The table lists the elastic constant C11, c-axis phonon-limited hole mobility at 300 K and density of 9 crystals that contain phosphorus, calculated with PBEsol in Quantum ESPRESSO. For the mobility, the bands were fitted to HSE06 in VASP, and the electron–phonon couplings come from a GGA in Quantum ESPRESSO.

| crystal | structure | C11 (GPa) | c-axis phonon-limited hole mobility at 300 K (cm²/(V s)) | density (g/cm³) |
|---|---|---|---|---|
| Al2SbP | P-4m2 | 123.9 | 435.2 | 3.5 |
| GaP | wurtzite | 161.4 | 171.0 | 4.2 |
| InB2PN2 | I-4m2 | 361.3 | 79.0 | 5.1 |
| GaAlP2 | P-4m2 | 161.2 | 129.4 | 3.3 |
| BPSe4 | I-4 | 58.9 | 328.2 | 4.4 |
| GaInP2 | P3m1 | 127.3 | 110.5 | 4.5 |
| GaInP2 | P-4m2 | 136.3 | 228.1 | 4.5 |
| AgPN2 | I-42d | 299.4 | 38.6 | 6.4 |
| GaBP2 | R3m | 212.6 | 252.2 | 3.8 |

The c-axis phonon-limited hole mobility at 300 K peaks at 435.2 cm²/(V s) for Al2SbP and bottoms out at 38.6 cm²/(V s) for AgPN2. Crystals with a higher elastic constant C11 mostly have a lower c-axis phonon-limited hole mobility at 300 K. Compare GaBP2 with GaInP2 (P3m1): GaBP2 has the higher elastic constant C11 (212.6 GPa versus 127.3 GPa) but the higher c-axis phonon-limited hole mobility at 300 K (252.2 cm²/(V s) versus 110.5 cm²/(V s)).